The table below lists elastic constant C13, elastic constant C33 and mean nearest-neighbour distance for 13 crystals of space group P3m1. All values are calculated, using PET-MAD-S 1.6 in UPET.

```
crystal,C13 (GPa),C33 (GPa),mean nearest-neighbour distance (Å)
Cd2HgSe3,34,74.8,2.6609
Hg4TeSeS2,33,81.3,2.6176
MgCd5Se3S3,39,84.8,2.5600
Cd5Hg3SeS7,42,85.8,2.5593
Al2SbP3,26,98.2,2.4034
In4Sb2AsP,29,101.0,2.6755
In4SbAs2P,32,108.4,2.6337
Mg2Zn4Se3S3,36,118.2,2.4076
Zn2SeS,38,129.3,2.3732
Al5InP2N4,42,134.0,1.9939
Al3AsPN,57,222.2,2.1482
ScAlIn4N6,101,245.4,2.0749
HfSi2SnC2,44,306.2,2.1077
```

The largest mean nearest-neighbour distance in the table belongs to In4Sb2AsP (2.6755 Å). The smallest belongs to Al5InP2N4 (1.9939 Å). If you sort by mean nearest-neighbour distance, the elastic constant C33 mostly drops as you go. A larger mean nearest-neighbour distance tends to mean a lower elastic constant C33.

Hg4TeSeS2 and In4Sb2AsP are a counterexample. With 2.6755 Å against 2.6176 Å, In4Sb2AsP has the larger mean nearest-neighbour distance. But its elastic constant C33 is higher: 101.0 GPa, against 81.3 GPa for Hg4TeSeS2. Likewise for In4SbAs2P and Cd5Hg3SeS7. For In4SbAs2P the mean nearest-neighbour distance is 2.6337 Å, for Cd5Hg3SeS7 it is 2.5593 Å. So In4SbAs2P has the larger mean nearest-neighbour distance. But the elastic constant C33 of In4SbAs2P (108.4 GPa) is higher than that of Cd5Hg3SeS7 (85.8 GPa).